Calculated maximum atomic spin moment and gap between filled and empty levels for aluminium vacancies

The table lists maximum atomic spin moment and gap between filled and empty levels for 6 aluminium vacancies, all calculated with revTPSS in VASP. The crystal structures had been relaxed with PBEsol beforehand.

```
crystal    crystal structure                                      defect  max. spin moment of an atom (μB)  gap between filled and empty levels (eV)
SrAl2B2O7                R32                Al vacancy, cell of 35 atoms                               0.9                                      0.05
RbKAl2F8                Cmmm                Al vacancy, cell of 23 atoms                               0.5                                      1.47
Al4GaInN6                 Cm  Al vacancy (site 4 of 4), cell of 35 atoms                               0.4                                      0.00
Sc2AlGaO6                 R3                Al vacancy, cell of 39 atoms                               0.4                                      0.03
Al3GaO6                   R3  Al vacancy (site 3 of 3), cell of 39 atoms                               0.4                                      0.00
YAl3O6                    R3  Al vacancy (site 2 of 3), cell of 39 atoms                               0.3                                      0.00
```

The largest maximum atomic spin moment was found for the Al vacancy in SrAl2B2O7, at 0.9 μB. The smallest maximum atomic spin moment was that of the Al vacancy in YAl3O6, at 0.3 μB. In most pairs of crystals, the one with the larger maximum atomic spin moment also had the larger gap between filled and empty levels. The comparison of the Al vacancy in SrAl2B2O7 with the Al vacancy in RbKAl2F8 ran the other way. With 0.9 μB against 0.5 μB, the Al vacancy in SrAl2B2O7 had the larger maximum atomic spin moment, yet its gap between filled and empty levels of 0.05 eV was smaller than the 1.47 eV of the Al vacancy in RbKAl2F8.